### Table of formation energy, mean nearest-neighbour distance and density: crystals that contain cobalt

For 7 crystals that contain cobalt, the formation energy, mean nearest-neighbour distance and density were calculated with PBEsol using Quantum ESPRESSO, and the table gives the results.

```
crystal               formation energy (eV/atom)  mean nearest-neighbour distance (Å)  density (g/cm³)
ZnCo3PdPt3 (P4mm)                        −0.1611                                2.613            14.78
CoPdPt2Si2Ge2 (I4mm)                     −0.4479                                2.413            11.15
Fe2CoNi4Pd (Pmmm)                        −0.0637                                2.461             9.49
ZrHfCo4SiGe3 (Amm2)                      −0.5946                                2.364             9.05
ZrCoNiSi2 (I-4m2)                        −0.8561                                2.363             6.65
CoSbSe3 (P4mm)                           −0.0518                                2.408             6.39
ZrCoO3 (R-3)                             −2.2301                                2.033             5.85
```

Where the formation energy is higher, the mean nearest-neighbour distance is usually larger too. The tendency fails for CoSbSe3 and ZnCo3PdPt3. Although CoSbSe3 has the higher formation energy, −0.0518 eV/atom against −0.1611 eV/atom, its mean nearest-neighbour distance of 2.408 Å is smaller than the 2.613 Å of ZnCo3PdPt3. The formation energy ranges from −2.2301 eV/atom for ZrCoO3 to −0.0518 eV/atom for CoSbSe3.